Computed degree of spin polarisation near the Fermi level, maximum atomic spin moment and volume per atom of crystals of space group P3m1

Here are 6 crystals of space group P3m1 with their degree of spin polarisation near the Fermi level, maximum atomic spin moment and volume per atom. None of these numbers were measured. They come from PBE calculations run in GPAW 26.7.0. Volumes from PBE tend to be a little too large. As a result, the densities come out slightly low.

```
crystal	degree of spin polarisation (%)	max. spin moment of an atom (μB)	volume per atom (Å³)
CoPdPt	66.04	2.02	14.233
NiPt	64.55	0.88	13.595
Fe2NiCu	53.07	2.54	11.710
AlCoAg	47.72	1.21	14.550
MnHgS2	37.50	4.25	24.593
CoPtAsI	26.23	0.36	19.691
```

MnHgS2 has the largest volume per atom in the table, at 24.593 Å³. Fe2NiCu has the smallest, at 11.710 Å³. The volume per atom and the degree of spin polarisation near the Fermi level tend to move in opposite directions. Where the volume per atom is larger, the degree of spin polarisation near the Fermi level is usually lower. The tendency does not hold for CoPdPt and Fe2NiCu. With 14.233 Å³ against 11.710 Å³, CoPdPt has the larger volume per atom, but with 66.04 % against 53.07 %, its degree of spin polarisation near the Fermi level is higher.